## Effective hole mass and minimum direct gap of crystals of three elements

Calculations with TPSS in Quantum ESPRESSO gave the effective hole mass and minimum direct gap of 8 crystals of three elements, which are collected in the table. Before these calculations, the structures were relaxed with PBE, which is not the method used here. Mean atomic masses follow from the formulas alone and are not part of the computed results.

```
crystal,hole mass (mₑ),minimum direct gap (eV),mean atomic mass (u)
Sc5Al3N8 (Pm),0.44,0.55,26.1
ZnSiN2 (P3m1),0.61,0.75,30.4
YAlO3 (cubic perovskite),0.75,3.60,32.8
YNbO4 (P-4m2),1.45,2.20,41.0
LaScO3 (P3m1),1.91,3.87,46.4
Ba2SrO3 (P-3m1),1.60,2.62,68.4
KMnI3 (P6_3/mmc),1.45,2.36,94.9
CsAu3O2 (P-3m1),0.64,2.15,126.0
```

Among these crystals the minimum direct gap is largest for LaScO3 (3.87 eV) and smallest for Sc5Al3N8 (0.55 eV). In general, the effective hole mass is larger where the minimum direct gap is larger. YAlO3 and YNbO4 do not follow the tendency. The minimum direct gap is 3.60 eV for YAlO3 and 2.20 eV for YNbO4, so larger for YAlO3, while the effective hole mass of YAlO3 (0.75 mₑ) is smaller than that of YNbO4 (1.45 mₑ).